The following table gives calculated elastic constant C13, elastic constant C44 and elastic constant C33 for 14 crystals of space group P4/mmm. The calculations used SevenNet-0 and were carried out with SevenNet 0.13.0.

| crystal | C13 (GPa) | C44 (GPa) | C33 (GPa) |
|---|---|---|---|
| InAg2Ge | 67 | 0.72 | 86.20 |
| Mg6InSn | 31 | 5.32 | 52.12 |
| KLaCd2O4 | 3 | 10.54 | 57.50 |
| GePb3S4 | 11 | 15.19 | 116.00 |
| Ba2LiGaO4 | 49 | 21.39 | 114.72 |
| CaYPS | 37 | 32.80 | 130.37 |
| CoRuSi4 | 163 | 37.08 | 256.79 |
| SrSn2PbO6 | 81 | 70.30 | 268.45 |
| Ca3MgO4 | 63 | 72.15 | 202.84 |
| LaTiAl2O6 | 144 | 74.18 | 362.71 |
| LuScAl2O6 | 127 | 74.42 | 405.36 |
| Ba2Sn3PbO9 | 83 | 74.91 | 251.73 |
| NiMo | 211 | 78.82 | 316.08 |
| LuAl2BiO6 | 141 | 111.85 | 352.77 |

- Of the crystals listed, LuScAl2O6 has the highest elastic constant C33 (405.36 GPa) and Mg6InSn the lowest (52.12 GPa).
- Across the table, the elastic constant C33 mostly rises with the elastic constant C44, though not in every case.
- One case that departs from this is Ca3MgO4, whose elastic constant C44 of 72.15 GPa exceeds the 37.08 GPa of CoRuSi4, while its elastic constant C33 of 202.84 GPa is lower than the 256.79 GPa of CoRuSi4.
- Separating the 3 crystals that contain aluminium from the others gives mean values of the elastic constant C33 of 373.61 GPa and 168.44 GPa, respectively.